For 20 crystals that contain selenium, the table gives the densities of states near the Fermi level, as calculated with vdW-DF-cx in VASP. The geometries used here come from a relaxation with PBE+D3(BJ). Unlike the other columns, the mean atomic mass is not a result of the calculations but of the formula.

```
crystal,structure,mean atomic mass (u),DOS within 0.2 eV of the Fermi level (states/eV per atom)
NbWSe2S2,P3m1,83.1,0.46
NbSe2,P6_3/mmc,83.6,0.92
NbReSe4,P-6m2,99.2,0.75
ReWSe4,P-6m2,114.3,0.56
ZrTiSe2S2,P-3m1,60.2,0.17
NbWSe4,Cm,98.8,0.50
ReWSe2S2,P3m1,98.7,0.49
NbMoSe2S2,P3m1,68.5,0.47
NbMoSe4,P-6m2,84.1,0.47
TaMoSe4,P-6m2,98.8,0.45
ReSeS,P-6m2,99.1,0.85
HfWSe2S2,P3m1,97.4,0.17
VSe2,CdI2 type,69.6,0.80
PtSe2,CdI2 type,117.7,0.25
TiReSe4,P-6m2,91.7,0.74
ReMoSe2S2,Cm,84.0,0.43
TiSnSe4,C2/m,80.4,0.35
ZrSnSe4,P2/m,87.6,0.24
ReMoSe4,P-6m2,99.7,0.55
CuBiSe2,Pmmn,107.6,0.21
```

- In this table, mean atomic mass and density of states near the Fermi level show no clear relation.
- Though NbSe2 and NbMoSe4 differ little in mean atomic mass (83.6 u against 84.1 u), their densities of states near the Fermi level differ clearly (0.92 states/eV per atom against 0.47 states/eV per atom).
- For the 7 crystals that contain rhenium, the density of states near the Fermi level averages 0.62 states/eV per atom. For the remaining crystals it averages 0.42 states/eV per atom.